Calculated mean nearest-neighbour distance and surface energy for films that contain cobalt

This table holds the calculated mean nearest-neighbour distance and surface energy of 18 films that contain cobalt. The calculations were done in LAMMPS at the EAM level.

| crystal | crystal structure | film | mean nearest-neighbour distance (Å) | surface energy (J/m²) |
|---|---|---|---|---|
| Fe2Co2NiPt(110) | P4/mmm | 8.2 Å | 2.43 | 2.054 |
| Fe2CoPt(110) | Pmmm | 6.3 Å | 2.49 | 2.169 |
| FeCo3(111) | Cu3Au type | 8.0 Å | 2.49 | 1.813 |
| FeCo2(001) | Cmcm | 6.1 Å | 2.48 | 1.788 |
| CoNiPd(100) | I4mm | 5.3 Å | 2.45 | 1.885 |
| Co2Ag(110) | I4/mmm | 7.5 Å | 2.50 | 1.457 |
| Fe3Co(010) | Cmmm | 8.1 Å | 2.45 | 1.602 |
| TaCo2(10-10) | P6_3/mmc | 8.3 Å | 2.47 | 2.349 |
| Fe4CoPt5(110) | P4/mmm | 5.7 Å | 2.57 | 2.643 |
| AlCo(110) | CsCl type | 6.0 Å | 2.39 | 2.832 |
| Co2CuPt(110) | Pmmm | 8.4 Å | 2.52 | 2.220 |
| CoNi2Pd2(110) | I4mm | 7.4 Å | 2.53 | 1.713 |
| FeCo2Pd(110) | P4mm | 7.5 Å | 2.48 | 1.837 |
| CoNiCu2(110) | Pmmm | 6.1 Å | 2.49 | 1.658 |
| FeCo2Ni3(110) | P4mm | 6.9 Å | 2.49 | 1.891 |
| FeCoPd(100) | I4mm | 7.0 Å | 2.47 | 1.940 |
| CoCu(11-20) | WC type | 6.1 Å | 2.47 | 1.970 |
| FeCo(010) | Amm2 | 4.0 Å | 2.43 | 1.778 |

Of all crystals here, Co2Ag(110) comes out with the lowest surface energy, 1.457 J/m². At the other end is AlCo(110), with 2.832 J/m². If you sort the crystals by surface energy, the mean nearest-neighbour distance does not rise or fall in any clear pattern.